Crystals of space group Pm that contain silicon, calculated formation energy, density and volume per atom

For 15 crystals of space group Pm that contain silicon, the formation energy, density and volume per atom were calculated with PBE, using VASP 6.6.1. The values are given in the table below. Unlike the other columns, the mean atomic mass was not calculated but derived from the formula.

```
crystal       mean atomic mass (u)  formation energy (eV/atom)  density (g/cm³)  volume per atom (Å³)
Si11Ge5                      42.01                       0.028              3.3                  21.3
Si16Ge2SnPb                  46.03                       0.117              3.4                  22.2
Si5Ge2Sn                     50.55                       0.072              3.7                  22.9
BaZrAl4SiGe3                 58.25                      −0.222              4.4                  21.8
Si8Ge6Sn3Pb3                 81.91                       0.223              5.1                  26.7
Ti4CoNi3Si4                  44.90                      −0.835              5.7                  13.2
HfTi2NiSi4                   55.66                      −0.554              6.2                  14.8
TiNi2PtSi4                   59.08                      −0.427              7.0                  14.0
HfCoNi2Si4                   58.39                      −0.450              7.0                  13.8
Ni3Pt5Si7Ge                  88.79                      −0.581             10.2                  14.4
NiPt2IrSi4                   94.18                      −0.647             10.9                  14.4
NiPtIr2Si4                   93.82                      −0.662             10.9                  14.3
HfTa3Si3Ge                  109.78                      −0.407             11.3                  16.2
CoPt7Si8                    103.07                      −0.661             11.5                  14.9
Pd4Ir2SiGe2                 109.27                      −0.416             11.8                  15.3
```

- As a rule, the crystals with the higher mean atomic mass are also those with the higher density.
- Si5Ge2Sn and Ti4CoNi3Si4 run against this tendency. Although Si5Ge2Sn has the higher mean atomic mass (50.55 u, compared with 44.90 u for Ti4CoNi3Si4), its density of 3.7 g/cm³ is lower than the 5.7 g/cm³ of Ti4CoNi3Si4.
- Heavier atoms would by themselves give Si5Ge2Sn the higher density. The volume per atom of Si5Ge2Sn, 22.9 Å³, is however sufficiently above that of Ti4CoNi3Si4, 13.2 Å³, that Si5Ge2Sn is the less dense crystal, as follows from density being mean atomic mass divided by volume per atom.
- Si8Ge6Sn3Pb3 and HfTi2NiSi4 constitute a further counterexample. The higher mean atomic mass is obtained for Si8Ge6Sn3Pb3, at 81.91 u compared with 55.66 u for HfTi2NiSi4. Nevertheless, the density of Si8Ge6Sn3Pb3 (5.1 g/cm³) is lower than the 6.2 g/cm³ calculated for HfTi2NiSi4.
- Si8Ge6Sn3Pb3 is the less dense of the two although its atoms are heavier. This is explained by the larger volume per atom of Si8Ge6Sn3Pb3, 26.7 Å³ against 14.8 Å³ for HfTi2NiSi4. Since density is the mean atomic mass divided by the volume per atom, the larger volume outweighs the larger mass.
- The 3 crystals that contain iridium have a mean density of 11.2 g/cm³, the others one of 6.6 g/cm³.